### Volume per atom, formation energy, density and Fermi velocity of crystals that contain nickel: calculated values

Calculations with r2SCAN in VASP 6.6.1 gave the volume per atom, formation energy, density and Fermi velocity of 7 crystals that contain nickel, which the table reports.

| crystal | volume per atom (Å³) | formation energy (eV/atom) | density (g/cm³) | mean Fermi velocity (×10⁵ m/s) |
|---|---|---|---|---|
| NiTeSe (P3m1) | 20.6 | −0.27 | 7.116 | 5.4 |
| NiMo3 (Cu3Au type) | 14.3 | 0.15 | 10.041 | 5.5 |
| Al2NiAg (P-6m2) | 14.3 | −0.26 | 6.407 | 7.3 |
| NiPtIr2 (Pmmm) | 13.7 | 0.09 | 19.333 | 3.2 |
| CoNiPdPt (P2/m) | 13.3 | −0.03 | 13.098 | 3.7 |
| NiRu3 (Pmm2) | 12.9 | 0.10 | 11.651 | 3.6 |
| AlNiCu2 (Heusler) | 11.7 | −0.22 | 7.548 | 8.3 |

Ordering the crystals by density shows that the Fermi velocity is generally lower where the density is higher. The tendency does not hold for NiMo3 compared with NiTeSe. Although the density of NiMo3 is higher, at 10.041 g/cm³ against 7.116 g/cm³, its Fermi velocity of 5.5 ×10⁵ m/s is higher than the 5.4 ×10⁵ m/s of NiTeSe. The Fermi velocity ranges from 3.2 ×10⁵ m/s for NiPtIr2 to 8.3 ×10⁵ m/s for AlNiCu2.